Effective hole mass, layer spacing, mean nearest-neighbour distance and band gap of sheets that contain selenium: Calculated Values

Calculated with r2SCAN+D3(BJ) in the unnamed code, the effective hole mass, layer spacing, mean nearest-neighbour distance and band gap of 11 sheets that contain selenium are collected in the table below.

| crystal | form | hole mass (mₑ) | layer spacing (Å) | mean nearest-neighbour distance (Å) | band gap (eV) |
|---|---|---|---|---|---|
| Hg3AsSe3SI | 2 layers | 0.51 | 5.08 | 2.5082 | 1.54 |
| SiSeS | 3 layers | 0.40 | 6.01 | 2.3678 | 0.54 |
| Zr2HfSe6 | 3 layers | 0.20 | 6.17 | 2.6734 | 0.77 |
| WMoSe3S | 2 layers | 1.29 | 6.48 | 2.4668 | 1.17 |
| Al2Se5 | 2 layers | 0.75 | 6.33 | 2.4103 | 1.69 |
| Ga2TeSe | 4 layers | 2.31 | 8.28 | 2.4960 | 0.69 |
| AsSe2 | 2 layers | 0.38 | 5.14 | 2.3736 | 1.65 |
| ZrHf2Se4S2 | 2 layers | 0.23 | 6.14 | 2.5990 | 1.00 |
| MgPSe3 | 3 layers | 0.57 | 6.71 | 2.3008 | 2.44 |
| Sn3Se5S | 2 layers | 0.40 | 6.21 | 2.6641 | 1.07 |
| GaInTeSe | 2 layers | 2.59 | 8.47 | 2.6329 | 1.45 |

The largest effective hole mass in the table belongs to GaInTeSe, at 2.59 mₑ, and the smallest to Zr2HfSe6, at 0.20 mₑ. In most pairs, the crystal with the larger layer spacing also has the larger effective hole mass. The tendency fails for Zr2HfSe6 and Hg3AsSe3SI. Although Zr2HfSe6 has the larger layer spacing, 6.17 Å against 5.08 Å, its effective hole mass of 0.20 mₑ is smaller than the 0.51 mₑ of Hg3AsSe3SI.